We calculated band gap and ionisation energy for 8 sheets that contain tin with MS2, using GPAW, and put the results in the table below. Before any of this, the crystal structures were relaxed using PBEsol.

```
crystal,band gap (eV),ionisation energy (eV)
SnO,3.193,5.76
CrSnTe3,0.303,4.96
SnBi2Te4,0.778,5.13
SnSe,0.821,4.20
SnBr2,2.374,6.47
GeSnSe4,0.464,5.91
ZrSnS4,0.677,6.85
Hf3SnSe7S,0.441,5.92
```

ZrSnS4 has the highest ionisation energy here, 6.85 eV. At the other end is SnSe, with 4.20 eV. If you try to line up band gap against ionisation energy here, no pattern really shows up.